Here we collect 13 crystals that contain selenium and their Debye temperature, longitudinal speed of sound, Young's modulus and Poisson's ratio. Every value was calculated with PBEsol, using the unnamed plane-wave code.

| crystal | structure | elastic Debye temperature (K) | longitudinal speed of sound (km/s) | Young's modulus (GPa) | Poisson's ratio |
|---|---|---|---|---|---|
| Mg3Hg3Te4Se2 | P3m1 | 158 | 3.16 | 35.6 | 0.36 |
| MgCd5Te3Se3 | P3m1 | 171 | 3.41 | 37.6 | 0.36 |
| K3NaSe2O8 | P-3m1 | 310 | 4.12 | 44.4 | 0.26 |
| MgGa2TeSe3 | P1 | 216 | 3.49 | 45.4 | 0.28 |
| ZnCd2HgSe4 | Cm | 183 | 3.48 | 45.5 | 0.36 |
| MgCdSe2 | P-3m1 | 236 | 4.11 | 59.2 | 0.35 |
| TaCu3SeS3 | R3m | 269 | 3.82 | 68.4 | 0.24 |
| BaSe3 | P4/mbm | 249 | 3.82 | 74.1 | 0.24 |
| SnPb3Se4 | Cmmm | 213 | 3.46 | 76.1 | 0.27 |
| SnPb6Se7 | R-3m | 212 | 3.42 | 77.1 | 0.26 |
| MgPb2SeS2 | P-3m1 | 246 | 3.91 | 79.3 | 0.29 |
| AlWSe4 | C2/m | 281 | 4.04 | 95.7 | 0.25 |
| Mg8Te3Se4S | R-3m | 352 | 5.05 | 96.3 | 0.23 |

Of all crystals in the table, Mg8Te3Se4S has the highest longitudinal speed of sound (5.05 km/s) and Mg3Hg3Te4Se2 the lowest longitudinal speed of sound (3.16 km/s). There is a rough trend that the longitudinal speed of sound is higher where the Debye temperature is higher.

TaCu3SeS3 and MgCdSe2 go the other way. Although the Debye temperature of TaCu3SeS3 (269 K) is higher than that of MgCdSe2 (236 K), the longitudinal speed of sound of TaCu3SeS3 (3.82 km/s) is lower than that of MgCdSe2 (4.11 km/s). The 3 crystals that contain sulfur have a mean longitudinal speed of sound of 4.26 km/s, the others one of 3.65 km/s. A word of caution: some of these crystals exist only on paper, and calculations of this kind can't tell us which ones can be made.